Here we look at 6 sheets that contain tellurium. The table shows their energy above the bulk and layer spacing. We calculated these values with CHGNet 0.3.0+D3(BJ), using the chgnet package.

| crystal | form | energy above the bulk (J/m²) | layer spacing (Å) |
|---|---|---|---|
| W2TeS3 | 2 layers | 0.552 | 6.4594 |
| Ga2TeSe | 3 layers | 0.418 | 8.1642 |
| Sb2Te2Se | 2 layers | 0.393 | 10.1137 |
| BiSbTe3 | 3 layers | 0.382 | 10.1655 |
| Bi2Te3 | 2 layers | 0.355 | 10.3333 |
| MnBi2Te4 | 2 layers | 0.344 | 13.9515 |

Sort the crystals by layer spacing. Then sort them by energy above the bulk. The second list is exactly the first one reversed. The layer spacing is largest for MnBi2Te4. Its value is 13.9515 Å. The layer spacing is smallest for W2TeS3. Its value is 6.4594 Å. Take the 3 crystals that contain bismuth. Their layer spacing averages 11.4834 Å. The other crystals average 8.2458 Å.